The table below lists the density and volume per atom of 13 elemental crystals, all calculated with PBE+D3(BJ) in VASP.

```
crystal  structure  density (g/cm³)  volume per atom (Å³)
Ca        P6_3/mmc             1.65                  40.2
Sb             fcc             7.77                  26.0
In             fcc             7.33                  26.0
Mg          P6/mmm             1.69                  23.9
Mg             fcc             1.85                  21.8
Hf             hcp            13.65                  21.7
Ge        P6_3/mmc             5.67                  21.3
Re        P6_3/mmc            21.11                  14.7
P            Pm-3m             3.69                  13.9
Ru             fcc            12.43                  13.5
Cu             fcc             9.30                  11.3
C             Cmme             2.25                   8.9
C          diamond             3.54                   5.6
```

There is no evident connection here between the volume per atom and the density. For any crystal, dividing the mean atomic mass in u by the volume per atom in Å³ gives the density, which becomes g/cm³ after multiplication by 1.6605. The volume per atom ranges from 5.6 Å³ for C (diamond) to 40.2 Å³ for Ca.